Table of density of states near the Fermi level and density: crystals of space group P4_2/mmc

For 11 crystals of space group P4_2/mmc, the table shows density of states near the Fermi level and density. These are results of r2SCAN calculations run in the unnamed code.

| crystal | DOS within 0.2 eV of the Fermi level (states/eV per atom) | density (g/cm³) |
|---|---|---|
| PtTe | 0.09 | 10.081 |
| LiO | 0.14 | 1.841 |
| LiPbP | 0.16 | 5.188 |
| LiPbAs | 0.18 | 5.697 |
| LiPbN | 0.20 | 7.477 |
| AgPbAs | 0.21 | 7.577 |
| AlWMo2 | 0.42 | 10.999 |
| AgO | 0.44 | 7.084 |
| TiH | 0.45 | 4.100 |
| KPbAs | 0.53 | 4.988 |
| ReW3 | 0.72 | 19.372 |

- The density of states near the Fermi level and the density show no obvious connection here.
- LiPbN 7.477 g/cm³, LiPbP 5.188 g/cm³, LiPbAs 5.697 g/cm³: one element goes down the group, and the density goes up and down.
- Of the crystals listed, ReW3 has the highest density (19.372 g/cm³). The lowest belongs to LiO (1.841 g/cm³).